This section collects the surface energy, density of states near the Fermi level and work function of 13 films with (11-20) faces. Every value was obtained from PBEsol calculations carried out in the unnamed code.

| crystal | crystal structure | film | surface energy (J/m²) | DOS within 0.2 eV of the Fermi level (states/eV per atom) | work function (eV) |
|---|---|---|---|---|---|
| HfB2(11-20) | P6/mmm | 7.8 Å | 3.98 | 0.44 | 4.32 |
| HfTaNbC3(11-20) | P3m1 | 4.8 Å | 3.80 | 0.60 | 3.91 |
| TiTaC(11-20) | P3m1 | 9.2 Å | 3.26 | 0.77 | 3.46 |
| HfMoCN(11-20) | P3m1 | 4.5 Å | 2.94 | 0.77 | 3.86 |
| CoNiCu(11-20) | P3m1 | 4.9 Å | 2.50 | 1.14 | 4.53 |
| CoCu2Ru(11-20) | P3m1 | 7.7 Å | 2.46 | 0.98 | 4.53 |
| Zr2S(11-20) | CdI2 type | 3.5 Å | 1.75 | 1.76 | 3.70 |
| Cu4Ag3Pt(11-20) | R3m | 5.4 Å | 1.53 | 0.39 | 4.47 |
| ThLuAl6(11-20) | P-6m2 | 15.7 Å | 1.48 | 0.47 | 3.84 |
| La2Al2I(11-20) | P6_3/mmc | 6.5 Å | 0.97 | 0.91 | 3.37 |
| Sr2N(11-20) | R-3m | 9.5 Å | 0.65 | 0.40 | 2.27 |
| Si3Ge3Sn2C2(11-20) | R3m | 7.5 Å | 0.64 | 0.32 | 4.46 |
| GeSnPb3C3(11-20) | P3m1 | 5.9 Å | 0.22 | 0.38 | 4.21 |

Neither a rising nor a falling tendency of the work function with the surface energy can be made out in these data. Sr2N(11-20) and Si3Ge3Sn2C2(11-20) have almost the same surface energy, 0.65 J/m² and 0.64 J/m², yet their values of the work function differ clearly, at 2.27 eV and 4.46 eV. Taking the 3 crystals that contain copper as one group, their mean work function comes to 4.51 eV, against 3.74 eV for all other crystals in the table.